# Crystals of space group C2/m, calculated Debye temperature and volume per atom

I calculated the Debye temperature and volume per atom for 18 crystals of space group C2/m with PBE, using the unnamed code, and list the results below.

```
crystal,elastic Debye temperature (K),volume per atom (Å³)
KHf2BiO6,295.09,18.599
Al2Cu2Pt,299.37,13.693
NbVW2,309.96,15.898
Cd2As2O7,336.55,14.358
TiNbMo2,337.65,16.399
NaLi3H8Cl4O4,383.45,12.390
LiCuO2,465.68,9.821
Y2O3,473.49,13.975
AlIn6N7,504.82,12.436
Nb3Cr2N5,632.93,10.102
Sc4InN5,729.07,11.793
Ga3AlN4,752.97,9.402
Sc4GaN5,766.48,11.178
YSc4N5,790.95,12.160
YSc5N6,805.11,12.037
Sc4AlN5,879.35,10.927
Sc6AlN7,884.04,11.106
Ti2AlN3,956.48,9.291
```

Crystals with a larger volume per atom mostly have a lower Debye temperature. YSc4N5 and LiCuO2 go against this: YSc4N5 has the larger volume per atom of the two (12.160 Å³ against 9.821 Å³), yet its Debye temperature is higher (790.95 K against 465.68 K). YSc5N6 and Nb3Cr2N5 likewise go against the tendency. Although YSc5N6 has the larger volume per atom of the two, at 12.037 Å³ versus 10.102 Å³ for Nb3Cr2N5, its Debye temperature of 805.11 K is higher than that of Nb3Cr2N5, which is 632.93 K.